We calculated the linear thermal expansion coefficient at 300 K, Poisson's ratio, longitudinal speed of sound and shear modulus of 13 crystals of space group Fm-3m. The method was PBEsol, and the program was VASP.

```
crystal	linear thermal expansion at 300 K (×10⁻⁶/K)	Poisson's ratio	longitudinal speed of sound (km/s)	shear modulus (GPa)
TaV3	8.10	0.4052	5.05	40
TaNb3	7.11	0.3928	4.77	44
Ta3V	7.19	0.3720	4.32	57
KW3	10.98	0.3535	4.20	56
ZnPt6Sn	10.26	0.3500	4.33	79
VMo3	5.15	0.3142	6.57	112
Cr3W	5.88	0.3047	6.35	129
Ba2TiNbO6	8.18	0.2516	7.05	107
TaNbIr6	5.85	0.2334	5.71	230
NbVIr6	6.40	0.2302	5.89	231
Ca2FeH6	14.34	0.2048	6.69	47
Sc6InSnB2	9.08	0.1874	6.33	68
Sc6InSnC2	7.96	0.1774	6.83	88
```

The Poisson's ratio is highest for TaV3 (0.4052) and lowest for Sc6InSnC2 (0.1774). As a rule, the Poisson's ratio is lower where the longitudinal speed of sound is higher. The rule does not always hold.

Sc6InSnB2 and Ba2TiNbO6 are a counterexample. With 7.05 km/s against 6.33 km/s, Ba2TiNbO6 has the higher longitudinal speed of sound. But its Poisson's ratio is higher: 0.2516, against 0.1874 for Sc6InSnB2. TaV3 and KW3 also break the trend. The longitudinal speed of sound of TaV3 is higher, at 5.05 km/s against 4.20 km/s. But the Poisson's ratio of TaV3 is higher, at 0.4052 against 0.3535. Of the crystals here, 4 contain tantalum. For them the mean Poisson's ratio is 0.3508, against 0.2638 for the others. Compare Cr3W with Sc6InSnB2. Their longitudinal speed of sound is close, 6.35 km/s and 6.33 km/s. But the Poisson's ratio is 0.3047 for Cr3W and 0.1874 for Sc6InSnB2.